Calculations with optB86b-vdW, performed in VASP, yield the density of states near the Fermi level and work function of the 9 films with (101) faces listed below. Before these calculations, the structures were relaxed with PBEsol.

| crystal | crystal structure | film | DOS within 0.2 eV of the Fermi level (states/eV per atom) | work function (eV) |
|---|---|---|---|---|
| ZrGeSb(101) | P4/nmm | 13.8 Å | 0.359 | 4.662 |
| LaCo2As2(101) | I4/mmm | 11.2 Å | 0.630 | 4.584 |
| Re2Si(101) | I4/mmm | 11.1 Å | 0.701 | 4.615 |
| Fe2B(101) | I4/mcm | 6.4 Å | 0.866 | 4.543 |
| Th2Al(101) | – | 11 Å, Th at the surface | 1.269 | 3.438 |
| Th8La2Al5(101) | – | 11 Å, La at the surface | 1.235 | 3.082 |
| Ta2Nb3Rh5(101) | – | 11 Å, Ta at the surface | 0.666 | 4.671 |
| NbRh(101) | – | 11 Å, Nb at the surface | 0.742 | 4.481 |
| CuO(101) | P4_2/mmc | 10.1 Å | 0.600 | 5.606 |

The highest density of states near the Fermi level in the table belongs to Th2Al(101), with 1.269 states/eV per atom, and the lowest to ZrGeSb(101), with 0.359 states/eV per atom. Crystals with a higher density of states near the Fermi level tend to have a smaller work function. An exception is Re2Si(101) compared with LaCo2As2(101). Although Re2Si(101) has the higher density of states near the Fermi level, 0.701 states/eV per atom against 0.630 states/eV per atom, its work function of 4.615 eV is larger than the 4.584 eV of LaCo2As2(101).